For 7 single layers that contain sulfur, the electron affinity, ionisation energy and band gap given here were computed at the AM05 level using Quantum ESPRESSO 7.5. The geometries were taken from an earlier relaxation performed with PBE.

```
crystal   electron affinity (eV)  ionisation energy (eV)  band gap (eV)
Ge2SeS                     3.361                     4.7          1.350
Sn2SeS                     3.286                     4.5          1.171
Hf3Se5S                    4.854                     5.8          0.991
MoS2                       4.233                     5.9          1.665
PtSnS4                     4.812                     6.0          1.224
WMoS4                      4.064                     5.8          1.716
Mo3Se2S4                   4.061                     5.6          1.589
```

The ionisation energies and electron affinities broadly follow each other: where the ionisation energy is higher, the electron affinity is mostly larger too. One departure concerns MoS2 and Hf3Se5S. The ionisation energy is 5.9 eV for MoS2 and 5.8 eV for Hf3Se5S, while the electron affinity is 4.233 eV and 4.854 eV respectively, so the electron affinity of MoS2 is smaller despite the higher ionisation energy.